# Maximum atomic spin moments across crystals that contain oxygen

What follows is a table of 6 crystals that contain oxygen. The maximum atomic spin moments in it were calculated at the PBE0 level with Quantum ESPRESSO. The crystal structures were relaxed beforehand with r2SCAN, not with the method used for these values. The mean atomic mass column needs no calculation at all, since the formula fixes it.

| crystal | structure | mean atomic mass (u) | max. spin moment of an atom (μB) |
|---|---|---|---|
| NaSc2FeO6 | R-3 | 26.5 | 2.69 |
| NaY2FeO6 | R-3 | 35.3 | 2.68 |
| NaLa2FeO6 | R-3 | 45.3 | 2.67 |
| Ba2LaRuO6 | P-1 | 61.1 | 1.72 |
| Ba2LaRuO6 | R-3 | 61.1 | 1.72 |
| Cu2H3ClO3 | P2_1/m | 23.7 | 0.75 |

If you compare the maximum atomic spin moment column with the mean atomic mass column, there is no clear pattern between them in this set. The series NaSc2FeO6 2.69 μB, NaY2FeO6 2.68 μB, NaLa2FeO6 2.67 μB swaps a single element for the next one down its group, and the maximum atomic spin moment decreases every time. The mean maximum atomic spin moment is 2.68 μB for the 3 crystals that contain sodium and 1.40 μB for all the others.